## Table of densities of states near the Fermi level, crystals of space group P-6m2 that contain selenium

For 13 crystals of space group P-6m2 that contain selenium, the densities of states near the Fermi level were calculated with PBEsol in CP2K. The values are given below. Prior to these calculations, all structures had been relaxed with PBE+D3(BJ). The mean atomic mass is not a calculated result. It follows from the formula.

```
crystal,mean atomic mass (u),DOS within 0.2 eV of the Fermi level (states/eV per atom)
TaNbSe2S2,83,0.847
ReMoSe2S2,84,0.376
TaSnSe2S2,87,0.416
TiWSe4,91,0.238
TiReSe4,92,0.748
NbAsTe2Se2,97,0.700
TaReSe2S2,98,0.770
ReSeS,99,0.860
ReMoSe4,100,0.537
NbSbTe2Se2,105,0.662
SnTeSe,108,0.571
ReWSe4,114,0.564
NbBiTe2Se2,119,0.648
```

- The density of states near the Fermi level of ReSeS, 0.860 states/eV per atom, is the highest density of states near the Fermi level in the table. At the other end stands TiWSe4 with 0.238 states/eV per atom.
- In this set, the mean atomic mass and the density of states near the Fermi level appear unrelated.
- A steady fall in the density of states near the Fermi level is found down the group in NbAsTe2Se2 0.700 states/eV per atom, NbSbTe2Se2 0.662 states/eV per atom, NbBiTe2Se2 0.648 states/eV per atom.